## Films that contain nickel, computed electron affinity, mean nearest-neighbour distance, band gap and ionisation energy

Calculations with HSE06 in the unnamed plane-wave code gave electron affinity, mean nearest-neighbour distance, band gap and ionisation energy for 7 films that contain nickel. The results are listed below.

| crystal | crystal structure | film | electron affinity (eV) | mean nearest-neighbour distance (Å) | band gap (eV) | ionisation energy (eV) |
|---|---|---|---|---|---|---|
| BaNiF6(11-20) | R-3m | 3.7 Å | 5.98 | 1.89 | 4.245 | 10.2 |
| MgNiO3(0001) | R-3 | 9.0 Å | 5.74 | 1.86 | 3.306 | 9.0 |
| NiWO4(010) | P2/c | 16.9 Å | 5.53 | 1.84 | 3.588 | 9.1 |
| Y2ZnNiO6(11-20) | R-3 | 10.9 Å | 5.20 | 1.93 | 2.109 | 7.3 |
| NiMoO4(110) | Cmcm | 4.7 Å | 5.18 | 1.81 | 3.296 | 8.5 |
| SrNiO3(10-10) | P6_3mc | 4.6 Å | 2.07 | 1.98 | 3.256 | 5.3 |
| BaY2NiO5(100) | Immm | 3.7 Å | 1.51 | 2.17 | 3.511 | 5.0 |

The ionisation energy is highest for BaNiF6(11-20) (10.2 eV) and lowest for BaY2NiO5(100) (5.0 eV). Where the electron affinity is larger, the ionisation energy is mostly higher too. MgNiO3(0001) and NiWO4(010) break the trend. The electron affinity is larger for MgNiO3(0001) (5.74 eV) than for NiWO4(010) (5.53 eV). The ionisation energy is lower for MgNiO3(0001) (9.0 eV) than for NiWO4(010) (9.1 eV).